# Results for crystals of three elements: density, longitudinal speed of sound and elastic constant C12

Below are 11 crystals of three elements with their density, longitudinal speed of sound and elastic constant C12, each calculated with r2SCAN using the unnamed plane-wave code.

```
crystal          structure  density (g/cm³)  longitudinal speed of sound (km/s)  C12 (GPa)
Pb4TeSe3               R3m            7.881                                 2.6       23.6
LiSc2Co            Heusler            3.921                                 5.3       48.5
ScNbB4              P6/mmm            5.267                                10.4       52.9
ZnSnP2               I-42d            4.519                                 5.4       54.0
Zr2AlC            P6_3/mmc            5.284                                 7.0       65.3
Zr2TlC            P6_3/mmc            8.927                                 5.1       69.8
LaAg3B2             P6/mmm            8.349                                 4.7       80.0
Ta6AlNi               Pm-3           14.482                                 4.7      112.8
MnHgO3    cubic perovskite            9.479                                 5.8      140.9
ZrV3N4               Pm-3m            6.456                                 9.1      143.2
MnFePt6              Fm-3m           17.940                                 4.4      195.1
```

On the whole, a higher density goes with a higher elastic constant C12, but not in every case. The trend does not hold for Pb4TeSe3 and ZnSnP2. With 7.881 g/cm³ against 4.519 g/cm³, Pb4TeSe3 has the higher density, and still its elastic constant C12, at 23.6 GPa, is lower than that of ZnSnP2, at 54.0 GPa. Comparing Zr2TlC with ZrV3N4 gives a further exception. The density is higher for Zr2TlC (8.927 g/cm³ against 6.456 g/cm³), but the elastic constant C12 of Zr2TlC is lower (69.8 GPa against 143.2 GPa). The elastic constant C12 is highest for MnFePt6, with 195.1 GPa, and lowest for Pb4TeSe3, with 23.6 GPa.